### Crystals that contain calcium and their calculated volume per atom, formation energy and density

Let's start with the table. It holds the volume per atom, formation energy and density of 8 crystals that contain calcium, all computed with MACE-MPA-0 in MACE 0.3.16.

```json
[
  {"crystal": "Ca6InAg", "structure": "P-6m2", "volume per atom (Å³)": 32.57, "formation energy (eV/atom)": -0.1545, "density (g/cm³)": 3.0},
  {"crystal": "CaHfTiPbO6", "structure": "P-42c", "volume per atom (Å³)": 12.87, "formation energy (eV/atom)": -2.9728, "density (g/cm³)": 7.4},
  {"crystal": "CaHfRu2O6", "structure": "R32", "volume per atom (Å³)": 11.17, "formation energy (eV/atom)": -2.0017, "density (g/cm³)": 7.7},
  {"crystal": "Ca2MgO3", "structure": "Immm", "volume per atom (Å³)": 12.71, "formation energy (eV/atom)": -2.9247, "density (g/cm³)": 3.3},
  {"crystal": "Sr3Ca", "structure": "Cu3Au type", "volume per atom (Å³)": 51.77, "formation energy (eV/atom)": 0.0126, "density (g/cm³)": 2.4},
  {"crystal": "NaCa2OsO6", "structure": "Fm-3m", "volume per atom (Å³)": 13.04, "formation energy (eV/atom)": -1.9564, "density (g/cm³)": 5.0},
  {"crystal": "SrCaHfTiO6", "structure": "F-43m", "volume per atom (Å³)": 12.97, "formation energy (eV/atom)": -3.3585, "density (g/cm³)": 5.8},
  {"crystal": "CaZrAs2", "structure": "R-3m", "volume per atom (Å³)": 23.27, "formation energy (eV/atom)": -1.1812, "density (g/cm³)": 5.0}
]
```

The formation energy is highest for Sr3Ca (0.0126 eV/atom) and lowest for SrCaHfTiO6 (-3.3585 eV/atom). The formation energy and the volume per atom mostly go up together here. Where the formation energy is higher, the volume per atom is usually larger too. Not every pair fits. For CaHfRu2O6 the formation energy is -2.0017 eV/atom and for SrCaHfTiO6 it is -3.3585 eV/atom, so CaHfRu2O6 is ahead there. Its volume per atom, however, is smaller: 11.17 Å³ for CaHfRu2O6, 12.97 Å³ for SrCaHfTiO6.